This table covers 9 magnesium vacancies. The columns give outward shift of the neighbours, maximum shift of a host atom and defect formation energy, calculated with MACE-MPA-0+D3(BJ) using MACE 0.3.16.

```
crystal    crystal structure                                      defect  mean outward shift of neighbours (Å)  max. shift of a host atom (Å)  defect formation energy (eV)
SrMg2Bi2               P-3m1                Mg vacancy, cell of 29 atoms                                  -0.1                           0.09                         1.732
MgZn2Se3                P3m1                Mg vacancy, cell of 23 atoms                                  -0.2                           0.21                         4.059
MgHgS2                   R3m                Mg vacancy, cell of 27 atoms                                  -0.1                           0.33                         4.819
Mg6ZnCdO8             P4/mmm  Mg vacancy (site 1 of 3), cell of 31 atoms                                   0.1                           0.23                         5.799
MgZn4O5                 R-3m                Mg vacancy, cell of 39 atoms                                   0.1                           0.13                         5.974
MgZnO2                  R-3m                Mg vacancy, cell of 31 atoms                                   0.1                           0.14                         6.337
Mg3Zn5O8                Amm2  Mg vacancy (site 2 of 2), cell of 31 atoms                                   0.2                           0.21                         7.252
MgCuO3                   R-3                Mg vacancy, cell of 39 atoms                                   0.0                           0.18                         7.798
MgCdF4                P4/mmm                Mg vacancy, cell of 23 atoms                                   0.2                           0.23                        10.986
```

In these data, the maximum shift of a host atom does not follow the defect formation energy in any clear way. The largest maximum shift of a host atom belongs to the Mg vacancy in MgHgS2. The smallest belongs to the Mg vacancy in SrMg2Bi2.